For 14 point defects in crystals that contain silicon, the maximum shift of a host atom, defect formation energy and outward shift of the neighbours were calculated with PBE, using CP2K 2026.2, and the results are collected in the table.

```
crystal      crystal structure                                                                 defect  max. shift of a host atom (Å)  defect formation energy (eV)  mean outward shift of neighbours (Å)
WSiGe                     I4mm                                     Ge-on-W antisite, cell of 27 atoms                           0.08                         3.720                                 0.062
SiGeSn2O8                 Cmm2                              O vacancy (site 1 of 4), cell of 23 atoms                           0.53                         3.432                                -0.142
Si3Ge7                     R3m                             Si vacancy (site 3 of 3), cell of 29 atoms                           0.41                         2.507                                -0.304
SiGe2                     C2/m                             Ge vacancy (site 3 of 4), cell of 35 atoms                           2.22                         2.504                                -0.598
TiTa2Si4Ge2                 C2       Si vacancy (next to 2 Ge, 7 Si, 2 Ta and 3 Ti), cell of 26 atoms                           0.13                         2.312                                -0.026
W2MoSi6                   C222                                            W vacancy, cell of 35 atoms                           0.13                         2.121                                -0.086
Si3Ge5                    P3m1                             Si vacancy (site 3 of 3), cell of 31 atoms                           0.28                         2.061                                -0.112
Si2GeSn                  P-4m2  Si vacancy, +2.4% biaxial strain in the (001) plane, cell of 31 atoms                           0.39                         1.722                                -0.209
SiSn7                    P-43m                   Sn vacancy (next to 1 Si and 3 Sn), cell of 31 atoms                           0.67                         1.495                                -0.586
Si3Pb2C5                    C2                              C vacancy (site 2 of 3), cell of 29 atoms                           0.28                         1.009                                 0.192
Ta2Si             antifluorite                                           Ta vacancy, cell of 23 atoms                           0.04                         0.990                                -0.037
Si4GeSn3                   R3m                      Sn-on-Si antisite (site 4 of 4), cell of 32 atoms                           0.19                         0.123                                 0.136
SiGe2Sn                    R3m                      Sn-on-Si antisite (site 2 of 2), cell of 32 atoms                           0.15                        -0.047                                 0.150
Si2GeC                    P3m1                             Ge vacancy (site 3 of 3), cell of 35 atoms                           0.61                        -1.253                                -0.538
```

The outward shift of the neighbours spans from -0.598 Å for the Ge vacancy in SiGe2 to 0.192 Å for the C vacancy in Si3Pb2C5. As a rule, where the maximum shift of a host atom is larger, the outward shift of the neighbours is smaller. The C vacancy in Si3Pb2C5 and the Ta vacancy in Ta2Si go against this tendency: the C vacancy in Si3Pb2C5 has the larger maximum shift of a host atom (0.28 Å against 0.04 Å), yet its outward shift of the neighbours is larger, 0.192 Å against -0.037 Å. The comparison of the Sn-on-Si antisite in Si4GeSn3 with the W vacancy in W2MoSi6 shows yet another exception of the same kind. With 0.19 Å, the Sn-on-Si antisite in Si4GeSn3 has the larger maximum shift of a host atom (against 0.13 Å for the W vacancy in W2MoSi6), and still its outward shift of the neighbours, 0.136 Å, is larger than the -0.086 Å obtained for the W vacancy in W2MoSi6. Each defect is taken as neutral, and any atom added or removed is exchanged with the pure element.